Below are calculated values of lattice parameter b, effective hole mass and mean nearest-neighbour distance for 6 crystals of space group Pna2_1. The calculations used PBE in GPAW.

```
crystal   b (Å)  hole mass (mₑ)  mean nearest-neighbour distance (Å)
CdSb2    6.2657             0.4                               2.8296
ZnGeP2   7.7546             0.2                               2.3576
CdP2     5.4685             0.6                               2.3172
ZnGeN2   6.4995             0.5                               1.9245
MgSiN2   6.5056             1.4                               1.8404
ZnSiN2   6.3122             1.2                               1.8313
```

No clear link between mean nearest-neighbour distance and lattice parameter b appears here. The largest lattice parameter b here is 7.7546 Å, for ZnGeP2. The smallest is 5.4685 Å, for CdP2.